# A table of crystals of space group I4/mmm that contain lanthanum with their density of states near the Fermi level and volume per atom

We calculated the density of states near the Fermi level and volume per atom for 15 crystals of space group I4/mmm that contain lanthanum with PBE in GPAW. The results are given in the table. The mean atomic mass needed no calculation of the kind described above, since it followed from the formula alone.

| crystal | DOS within 0.2 eV of the Fermi level (states/eV per atom) | mean atomic mass (u) | volume per atom (Å³) |
|---|---|---|---|
| La2CoO4 | 0.396 | 57.25 | 13.464 |
| LaFe2Si2 | 0.730 | 61.35 | 16.415 |
| LaCo2Si2 | 0.777 | 62.59 | 16.194 |
| LaRh2B2C | 0.384 | 63.06 | 13.150 |
| LaCo2Ge2 | 0.894 | 80.41 | 17.300 |
| LaRu2P2 | 0.541 | 80.60 | 17.840 |
| LaPd2P2 | 0.314 | 82.74 | 17.881 |
| LaPt2B2C | 0.379 | 93.78 | 13.659 |
| LaRu2Ge2 | 0.481 | 97.26 | 19.065 |
| LaPd2Ge2 | 0.566 | 99.40 | 19.824 |
| LaPd2As2 | 0.339 | 100.32 | 19.956 |
| LaOs2Si2 | 0.515 | 115.11 | 18.054 |
| LaIr2Si2 | 0.378 | 115.90 | 17.818 |
| LaAu2Si2 | 0.279 | 117.80 | 19.963 |
| La | 2.185 | 138.91 | 37.008 |

- Crystals with a larger volume per atom mostly had a higher mean atomic mass as well, though the tendency was not strict.
- Comparing LaRu2Ge2 with LaIr2Si2 gave a counterexample. The volume per atom of LaRu2Ge2, 19.065 Å³, was larger than that of LaIr2Si2, 17.818 Å³, whereas its mean atomic mass, 97.26 u, was lower than the 115.90 u found for LaIr2Si2.
- At one end of the range stood La, with a volume per atom of 37.008 Å³, the largest volume per atom in the table. At the other end stood LaRh2B2C, with 13.150 Å³.